The minimum direct gap, density and mean nearest-neighbour distance below were calculated for 10 crystals of four elements with PBE, using VASP.

```
crystal,minimum direct gap (eV),density (g/cm³),mean nearest-neighbour distance (Å)
Mg2ScVO6 (Cc),2.3,3.34,1.9002
Ca4Al6SO12 (I-43m),3.7,2.41,1.9037
Li2TaNbO6 (Pmm2),2.0,5.00,1.9392
Sc2AlInN4 (P-4m2),1.7,4.29,2.0572
LaTiNO2 (Pmma),0.8,6.19,2.0882
Li4SnS3O (Cmc2_1),1.7,2.71,2.1552
LaZnNO (P4/nmm),1.6,6.51,2.2547
Sr2Zr2Se3O3 (Pmmm),0.8,4.91,2.4779
K2TaAgS4 (Fddd),2.5,3.52,2.6077
BaCdCl2F2 (R-3m),3.0,4.20,2.7132
```

As density rises, minimum direct gap mostly falls. Against this tendency, the density of BaCdCl2F2 exceeds that of Li4SnS3O (4.20 g/cm³ against 2.71 g/cm³), while its minimum direct gap is larger: 3.0 eV against 1.7 eV. The 3 crystals that contain nitrogen have a mean minimum direct gap of 1.4 eV. The others average 2.3 eV. Density barely separates Li2TaNbO6 from Sr2Zr2Se3O3 (5.00 g/cm³, 4.91 g/cm³). Minimum direct gap does: 2.0 eV against 0.8 eV.

PBE usually gives volumes slightly larger than measured, and so densities slightly too low.